For 12 crystals with the half-Heusler structure, the lattice parameter a and density listed here come from calculations with CHGNet 0.3.0, carried out in the chgnet package.

<table>
<tr><th>crystal</th><th>a (Å)</th><th>density (g/cm³)</th></tr>
<tr><td>CaBrCl</td><td>6.96</td><td>3.06</td></tr>
<tr><td>ScNiP</td><td>5.68</td><td>4.87</td></tr>
<tr><td>KInPd</td><td>6.98</td><td>5.09</td></tr>
<tr><td>MoSO</td><td>5.57</td><td>5.55</td></tr>
<tr><td>ZrNiSn</td><td>6.16</td><td>7.64</td></tr>
<tr><td>YAuSn</td><td>6.75</td><td>8.73</td></tr>
<tr><td>YPtSb</td><td>6.62</td><td>9.28</td></tr>
<tr><td>TiPtSn</td><td>6.22</td><td>10.00</td></tr>
<tr><td>YPtBi</td><td>6.76</td><td>10.58</td></tr>
<tr><td>ErAuSn</td><td>6.70</td><td>10.64</td></tr>
<tr><td>LaPtBi</td><td>6.97</td><td>10.66</td></tr>
<tr><td>LuAuSn</td><td>6.65</td><td>11.08</td></tr>
</table>

At one end of the range stands KInPd, whose lattice parameter a of 6.98 Å is the largest here. At the other end is MoSO, with 5.57 Å. The density and the lattice parameter a show no clear connection in this table.